# Table of defect formation energy, outward shift of the neighbours and maximum shift of a host atom for point defects in crystals that contain aluminium

Each row holds one of 8 point defects in crystals that contain aluminium. The columns give defect formation energy, outward shift of the neighbours and maximum shift of a host atom. The values come from calculations with MACE-MPA-0 in MACE.

| crystal | crystal structure | defect | defect formation energy (eV) | mean outward shift of neighbours (Å) | max. shift of a host atom (Å) |
|---|---|---|---|---|---|
| MnAl2Ni | P4/mmm | Mn-on-Ni antisite, cell of 32 atoms | 0.90 | 0.0 | 0.034 |
| AlNi | R-3m | Ni-on-Al antisite, cell of 32 atoms | -0.67 | 0.0 | 0.103 |
| Al3In | I4/mmm | In-on-Al antisite (site 1 of 2), cell of 36 atoms | 0.47 | 0.1 | 0.124 |
| AlIn2AsP2 | Cm | In-on-Al antisite, cell of 36 atoms | 0.75 | 0.1 | 0.170 |
| AlAs | zinc blende | Al vacancy, cell of 53 atoms | 2.32 | -0.2 | 0.217 |
| AlGa2InO6 | R3 | Al vacancy, cell of 39 atoms | 11.64 | 0.2 | 0.225 |
| AlPd6BBi | P-6 | Pd vacancy (8-fold site), cell of 26 atoms | 0.91 | -0.1 | 0.252 |
| Ba2TaAlO6 | P4/mmm | Ta vacancy, cell of 39 atoms | 13.74 | 0.2 | 0.536 |

Of the crystals in the table, the Ta vacancy in Ba2TaAlO6 has the largest maximum shift of a host atom, at 0.536 Å. The smallest maximum shift of a host atom belongs to the Mn-on-Ni antisite in MnAl2Ni, at 0.034 Å. Where the maximum shift of a host atom is larger, the defect formation energy is usually higher too. One exception is the In-on-Al antisite in Al3In. Its maximum shift of a host atom of 0.124 Å exceeds the 0.034 Å of the Mn-on-Ni antisite in MnAl2Ni. Its defect formation energy, 0.47 eV, is nevertheless lower than the 0.90 eV of the Mn-on-Ni antisite in MnAl2Ni.